Computed heat capacity at 300 K and maximum zone-centre phonon frequency without LO shift of crystals that contain cobalt

Using Quantum ESPRESSO with PBEsol, I obtained heat capacity at 300 K and maximum zone-centre phonon frequency without LO shift for 9 crystals that contain cobalt. These are listed in the table.

```
crystal	isobaric heat capacity at 300 K (J/(K·mol of atoms))	max. phonon at Γ, no LO shift (cm⁻¹)
GaCo (CsCl type)	24	245.5
Al2CoCu (Heusler)	23	331.9
AlCo (CsCl type)	22	342.6
CoSi2 (fluorite)	22	344.0
CoNiSi4 (P4/mmm)	21	428.9
CoRuSi2 (P4/mmm)	23	468.5
NaCoO2 (R-3m)	19	579.0
YCo2B2 (I4/mmm)	20	609.7
CoW2B2 (Immm)	20	655.7
```

Crystals with a higher maximum zone-centre phonon frequency without LO shift mostly have a lower heat capacity at 300 K. This does not hold for CoRuSi2 and AlCo. Although CoRuSi2 has the higher maximum zone-centre phonon frequency without LO shift (468.5 cm⁻¹ against 342.6 cm⁻¹), its heat capacity at 300 K of 23 J/(K·mol of atoms) is higher than that of AlCo, 22 J/(K·mol of atoms).